# Crystals that contain niobium and their calculated density, Young's modulus and volume per atom

This table gathers calculated values of the density, Young's modulus and volume per atom for 14 crystals that contain niobium. All of them come from PET-OMat-S+D3(BJ) calculations run in UPET.

```
crystal	structure	density (g/cm³)	Young's modulus (GPa)	volume per atom (Å³)
TaNbSb2	C2	10.33	171.0	20.78
TaNbSb2	Cc	10.33	170.3	20.78
NbAsP	C2/m	6.51	197.9	16.91
TaNbP2	Imm2	8.97	301.4	15.54
NbRuAs	half-Heusler	8.62	173.2	17.27
Li3NbO4	Pnma	3.22	66.7	11.46
TaNb2Sb3	Cm	9.75	165.9	20.79
NbCrO4	Cmcm	4.49	139.4	12.88
NbBiCl8	C2/m	3.42	15.2	28.42
NbF5	I4/m	3.49	37.0	14.89
TaNbAs2O10	Pm	5.92	174.5	11.69
NbRuSb	half-Heusler	9.09	179.3	19.23
NbAlO4	I-4m2	4.35	165.2	11.70
NbSeSBr2	P-1	4.91	40.9	24.60
```

As a broad tendency, the crystals with a higher Young's modulus are also the ones with a higher density, though not in every case. The comparison between NbAsP and TaNbSb2 (Cc) departs from this pattern, since NbAsP has the higher Young's modulus, 197.9 GPa against 170.3 GPa, while its density is lower, 6.51 g/cm³ against 10.33 g/cm³.

Another case that does not follow the tendency involves TaNbAs2O10 and TaNb2Sb3. The Young's modulus of TaNbAs2O10 is higher (174.5 GPa against 165.9 GPa), but its density of 5.92 g/cm³ is lower than that of TaNb2Sb3, which is 9.75 g/cm³. The highest Young's modulus in this set belongs to TaNbP2 (301.4 GPa), and the lowest Young's modulus belongs to NbBiCl8 (15.2 GPa). Although the Young's modulus of TaNb2Sb3 (165.9 GPa) is close to that of NbAlO4 (165.2 GPa), their density differs clearly, at 9.75 g/cm³ against 4.35 g/cm³. A mean Young's modulus of 196.6 GPa is found for the 5 crystals that contain tantalum, and one of 112.8 GPa for the remaining crystals.